**Volume per atom and minimum direct gap across crystals that contain lithium**

Below are volume per atom and minimum direct gap of 10 crystals that contain lithium. None of the values is measured. They were computed in the unnamed code with r2SCAN+SOC. The mean atomic mass is not a calculated result. It follows from the formula.

| crystal | volume per atom (Å³) | minimum direct gap (eV) | mean atomic mass (u) |
|---|---|---|---|
| Li7NbO6 (R3) | 9.145 | 4.49 | 16.96 |
| Li7SbO6 (R3) | 9.169 | 4.69 | 19.02 |
| Li7BiO6 (R3) | 9.766 | 2.87 | 25.25 |
| LiTi2BiO6 (R3) | 11.476 | 2.99 | 40.76 |
| Li2NbBiO6 (P4/m) | 12.021 | 0.65 | 41.18 |
| Sr2LiReO6 (Fm-3m) | 12.079 | 2.19 | 46.44 |
| LiBiO2 (R-3m) | 13.434 | 1.46 | 61.98 |
| Li2Se (antifluorite) | 17.869 | 3.98 | 30.95 |
| Li2ZnSiSe2S2 (C2) | 20.659 | 2.84 | 41.18 |
| Li3VTe4 (P-43m) | 35.605 | 1.30 | 72.77 |

The trend is negative. A higher mean atomic mass usually comes with a smaller minimum direct gap. Compare LiBiO2 with Li2NbBiO6. The mean atomic mass of LiBiO2 is higher, at 61.98 u against 41.18 u. The minimum direct gap of LiBiO2 is larger, at 1.46 eV against 0.65 eV. This breaks the trend. These calculations do not show whether all of these crystals can be made. Some exist only on paper.